**Computed density of states near the Fermi level and surface energy of films with (10-10) faces**

For 17 films with (10-10) faces we calculated the density of states near the Fermi level and surface energy with LDA in VASP, and the table collects the results.

```
crystal         crystal structure    film  DOS within 0.2 eV of the Fermi level (states/eV per atom)  surface energy (J/m²)
TaN(10-10)                  P-62m  16.3 Å                                                      0.232                  3.147
TiMoN2(10-10)               P-3m1  12.2 Å                                                      0.431                  2.462
ZrN(10-10)              NiAs type   5.5 Å                                                      0.469                  2.465
Al5W(10-10)                P6_322   8.4 Å                                                      0.494                  2.263
Nb2GaC(10-10)            P6_3/mmc  13.4 Å                                                      0.533                  3.137
RbC8(10-10)                P6/mmm  12.8 Å                                                      0.541                  3.022
NiSe(10-10)             NiAs type   9.4 Å                                                      0.606                  0.753
CoAgSb2(10-10)              P-3m1  13.9 Å                                                      0.616                  0.940
ZrMo2N3(10-10)             P6_322   4.3 Å                                                      0.656                  2.705
W2Mo(10-10)                 P-3m1  11.5 Å                                                      0.664                  3.763
CuO(10-10)               wurtzite   5.4 Å                                                      0.697                  0.680
MoP(10-10)              NiAs type   5.5 Å                                                      0.700                  1.917
BaMg2(10-10)             P6_3/mmc  16.8 Å                                                      0.880                  0.555
CoRe3(10-10)             P6_3/mmc  13.8 Å                                                      0.926                  3.708
NiCu(10-10)                  R-3m   4.9 Å                                                      1.292                  2.554
Pd3Ir(10-10)                P-3m1   7.0 Å                                                      1.710                  2.117
Ti(10-10)                  P6/mmm   5.1 Å                                                      1.717                  2.431
```

Of all the crystals here, W2Mo(10-10) has the highest surface energy, at 3.763 J/m², and BaMg2(10-10) has the lowest, at 0.555 J/m². In this table there is no clear connection between the density of states near the Fermi level and the surface energy.